Table of formation energy, mean nearest-neighbour distance and Grüneisen parameter for crystals of space group P-43m that contain antimony

Listed here are 16 crystals of space group P-43m that contain antimony with their formation energy, mean nearest-neighbour distance and Grüneisen parameter. These are calculated values, obtained with PET-OMAD-S in UPET 0.3.1, not measurements.

```
crystal      formation energy (eV/atom)  mean nearest-neighbour distance (Å)  Grüneisen parameter at 300 K
YSc3Pt4Sb4                        -1.19                                 2.74                          1.73
Mg4AgPd3Sb4                       -0.54                                 2.72                          1.78
Al4SbP3                           -0.41                                 2.42                          0.46
Mg4Ag3PdSb4                       -0.35                                 2.74                          1.96
Ga4SbP3                           -0.28                                 2.41                          0.72
Mg4Ag4BiSb3                       -0.22                                 2.80                          2.09
Al4Sb3P                           -0.19                                 2.51                          0.46
Al4Sb3As                          -0.18                                 2.56                          0.49
Mg4Ag4Bi3Sb                       -0.17                                 2.84                          1.91
Ga4Sb3P                           -0.16                                 2.50                          0.74
In4SbAs3                          -0.15                                 2.67                          0.74
Ga3InSb4                          -0.10                                 2.68                          0.66
Al3InSb4                          -0.10                                 2.69                          0.96
In4Sb3As                          -0.09                                 2.73                          0.75
In4Sb3P                           -0.08                                 2.68                          0.66
B4Sb3P                             0.24                                 2.10                          0.64
```

Consider B4Sb3P 0.64, Al4Sb3P 0.46, Ga4Sb3P 0.74, In4Sb3P 0.66. One element moves down its group while the rest stay the same, yet the Grüneisen parameter goes up at some steps and down at others. As a rule, crystals with a larger Grüneisen parameter also have a larger mean nearest-neighbour distance, though the tendency is not strict. One exception is Ga4SbP3. Its Grüneisen parameter is larger than that of Al4Sb3As (0.72 against 0.49), yet its mean nearest-neighbour distance is smaller (2.41 Å against 2.56 Å). A mean Grüneisen parameter of 1.94 is found for the 4 crystals that contain magnesium, against 0.75 for all other crystals in the table.

The calculations say nothing about whether each of these crystals can actually be made, and some of them exist only on paper.